Results for crystals of three elements: volume per atom and formation energy

The following table gives calculated values for 17 crystals of three elements: the volume per atom and formation energy, obtained with r2SCAN+D3(BJ)-ATM in the unnamed code. The mean atomic mass is simply worked out from the formula, not obtained from the calculations.

| crystal | volume per atom (Å³) | formation energy (eV/atom) | mean atomic mass (u) |
|---|---|---|---|
| NbAlO4 (P-1) | 11.92 | −2.99 | 30.6 |
| SrMgO2 (P4/mmm) | 13.83 | −2.63 | 36.0 |
| YNbO4 (P2_1) | 11.89 | −3.39 | 41.0 |
| GaI3O9 (P6_3) | 14.50 | −0.74 | 45.7 |
| Zn3CdO4 (P3m1) | 12.72 | −1.49 | 46.6 |
| Zr3NbN4 (P4/mmm) | 11.66 | −1.78 | 52.8 |
| Nb4CN3 (P3m1) | 10.99 | −1.03 | 53.2 |
| LiAg3O2 (R-3m) | 15.98 | −0.58 | 60.4 |
| ZrHf3O8 (P1) | 11.13 | −3.80 | 62.9 |
| AlCu2Ag (P-6m2) | 15.83 | 0.25 | 65.5 |
| Nb2AsP (Imm2) | 16.60 | −0.98 | 72.9 |
| Ga4Te3S (Cm) | 28.46 | −0.49 | 86.7 |
| Sn4Se7S (Pm) | 26.18 | −0.45 | 88.3 |
| Cu2AgSn (P-6m2) | 17.51 | 0.23 | 88.4 |
| Ta2SeS (P-6m2) | 16.24 | −0.63 | 118.2 |
| Bi3Te2O (P-3m1) | 28.23 | −0.31 | 149.7 |
| Hg4Te3Se (P-43m) | 33.51 | −0.19 | 158.0 |

- The volume per atom ranges from 10.99 Å³ for Nb4CN3 to 33.51 Å³ for Hg4Te3Se.
- Crystals with a higher formation energy tend to have a larger volume per atom as well, though not without exception.
- An exception can be seen in AlCu2Ag and Ga4Te3S. With a formation energy of 0.25 eV/atom against −0.49 eV/atom, AlCu2Ag has the higher formation energy, and still its volume per atom is smaller: 15.83 Å³ against 28.46 Å³ for Ga4Te3S.
- A mean volume per atom of 30.07 Å³ is found for the 3 crystals that contain tellurium, against 14.78 Å³ for the remaining ones.